### Computed band gap and refractive index in crystals that contain tellurium

This table holds the band gap and refractive index of 15 crystals that contain tellurium. All values were computed in VASP 6.6.1 at the PBEsol level.

```
crystal,band gap (eV),long-wavelength refractive index
La2TeSO (I-4m2),1.6,2.88
ZnBeTe2 (P-4m2),1.6,2.87
NbAg3Te3Se (R3m),0.9,2.75
Mg2AlCuTe4 (I-42m),1.4,2.75
Be3Te2S (Cc),1.8,2.67
SrCa3Te4 (Pm-3m),1.4,2.59
Mg2Cd2Te3Se (C2),1.4,2.59
Mg3ZnTe4 (P-43m),1.8,2.51
Mg4TeS3 (Pm-3m),1.8,2.50
CuTeCN (R3m),1.4,2.34
Mg3Te2Se (I-4m2),2.1,2.32
Mg2TeS (Pmn2_1),1.7,2.27
KLiTe (P4/nmm),2.5,2.14
Mg6TeSeO12 (R-3),2.6,1.85
KNa3Te2O6 (P-3),3.5,1.80
```

Of the crystals in the table, La2TeSO has the highest refractive index, 2.88, and KNa3Te2O6 the lowest, 1.80. Sorting by refractive index roughly sorts by band gap as well, but in the opposite direction. One case against the tendency: Be3Te2S has a refractive index of 2.67 and CuTeCN one of 2.34, but the band gap of Be3Te2S (1.8 eV) is larger than that of CuTeCN (1.4 eV). La2TeSO and SrCa3Te4 likewise do not follow the pattern. La2TeSO has a higher refractive index than SrCa3Te4 (2.88 and 2.59), while its band gap is larger, at 1.6 eV for La2TeSO and 1.4 eV for SrCa3Te4. Split by whether they contain oxygen, the crystals give mean refractive indices of 2.18 (the 3 that do) and 2.52 (the rest).